### Results for crystals that contain hydrogen: band gaps

Listed below are the band gaps of 11 crystals that contain hydrogen, as calculated with HSE06@PBE in GPAW 26.7.0. All calculations start from structures relaxed beforehand with rev-vdW-DF2. Unlike the other columns, the mean atomic mass is simply worked out from the formula.

```
crystal       structure  mean atomic mass (u)  band gap (eV)
LiHO             P4/nmm                  7.98           5.96
Mg3H4O5           P-3m1                 13.08           5.67
HCl              Cmc2_1                 18.23           7.25
SiH5CBrN2Cl2       Pmm2                 18.66           1.91
MoSiH4N2           Amm2                 19.51           2.60
As3H5O10            P-1                 21.66           5.04
CdH2O2            P-3m1                 29.28           3.23
Sn2H2O             C2/m                 51.09           0.79
Sn2H2Se            C2/m                 63.68           0.90
PbHClO             Pnma                 64.91           4.33
AgBiHN              R3m                 82.97           1.17
```

The band gap is largest for HCl (7.25 eV) and smallest for Sn2H2O (0.79 eV). The mean atomic mass and the band gap tend to move in opposite directions: where the mean atomic mass is higher, the band gap is usually smaller.

An exception: PbHClO has a mean atomic mass of 64.91 u and SiH5CBrN2Cl2 one of 18.66 u, so the mean atomic mass of PbHClO is higher. Even so, the band gap of PbHClO (4.33 eV) is larger than that of SiH5CBrN2Cl2 (1.91 eV). Although Sn2H2Se and PbHClO are close in mean atomic mass, at 63.68 u and 64.91 u, their band gap is quite different (0.90 eV and 4.33 eV). The 3 crystals that contain nitrogen have a mean band gap of 1.89 eV, while the others average 4.15 eV. Not all of these crystals may be possible to make, and calculations of this kind can't tell us which. Some exist only on paper.